# Summary of band gaps in crystals of space group P-4m2

This table covers 6 crystals of space group P-4m2. Their band gaps were calculated in ABINIT at the PBE+D3 level. The structures had been relaxed beforehand with PBE. Unlike the other columns, the mean atomic mass follows directly from the formula.

```
crystal       mean atomic mass (u)  band gap (eV)
Cs2Sr2Br3Cl3                 78.71          4.503
Cs2Ba2Br3Cl3                 88.65          4.112
Be2SeS                       32.26          2.521
Cs2Pb2Br3Cl3                102.63          1.976
Al3Ga3As4P2                  54.31          1.157
Cs2Sn2Br3Cl3                 84.93          0.809
```

The largest band gap in the table belongs to Cs2Sr2Br3Cl3 (4.503 eV), the smallest to Cs2Sn2Br3Cl3 (0.809 eV). Comparing band gap with mean atomic mass across the table reveals no clear pattern.

Usually, PBE+D3 gives band gaps smaller than those measured.